Volume per atom and density for a set of crystals that contain lead

The volume per atom and density given here for 20 crystals that contain lead were calculated, with PBE as the method and VASP as the code. The column with the mean atomic mass needs no calculation, since the formula fixes it. Measured volumes are usually slightly smaller than those from PBE, so densities from PBE are usually slightly too low.

| crystal | volume per atom (Å³) | density (g/cm³) | mean atomic mass (u) |
|---|---|---|---|
| PbS (P3_212) | 30.39 | 6.5 | 119.63 |
| Sn2Pb (cubic Laves) | 30.30 | 8.1 | 148.21 |
| IrPb2 (cubic Laves) | 26.31 | 12.8 | 202.21 |
| PbB (P4/nmm) | 19.83 | 9.1 | 109.00 |
| Ca2Li2Pb (P4/mmm) | 29.55 | 3.4 | 60.25 |
| PbH2 (P6_3/mmc) | 13.94 | 8.3 | 69.74 |
| PbO (NiAs type) | 17.88 | 10.4 | 111.60 |
| Sn3PbS4 (Pm) | 25.78 | 5.6 | 86.45 |
| PbB4 (P1) | 15.66 | 5.3 | 50.09 |
| PbTe (rock salt) | 35.39 | 7.9 | 167.40 |
| PbO2 (Aea2) | 16.29 | 8.1 | 79.73 |
| RhPb3 (Cu3Au type) | 25.42 | 11.8 | 181.13 |
| SnPb2 (rutile) | 39.47 | 7.5 | 177.70 |
| NdPb2As3 (P6/mmm) | 27.12 | 8.0 | 130.57 |
| Pb3Cl2 (P-62m) | 54.21 | 4.2 | 138.50 |
| Tb3YPb (P-62m) | 42.93 | 6.0 | 154.58 |
| Pb3Se (R-3c) | 31.97 | 9.1 | 175.14 |
| SnPb5O6 (P4mm) | 22.11 | 7.8 | 104.23 |
| PbO2 (Pbcn) | 14.37 | 9.2 | 79.73 |
| SnPb2O3 (P4mm) | 20.95 | 7.7 | 96.85 |

At the top of the range in volume per atom sits Pb3Cl2 with 54.21 Å³, and at the bottom PbH2 with 13.94 Å³. The volume per atom and the mean atomic mass broadly follow each other in this table: where one is larger, the other is mostly higher. Against the tendency, the mean atomic mass of Ca2Li2Pb is lower than that of PbO (60.25 u against 111.60 u), even though Ca2Li2Pb has the larger volume per atom (29.55 Å³ against 17.88 Å³). Compare Sn3PbS4 (volume per atom 25.78 Å³, mean atomic mass 86.45 u) with RhPb3 (volume per atom 25.42 Å³, mean atomic mass 181.13 u): close in the first, clearly apart in the second.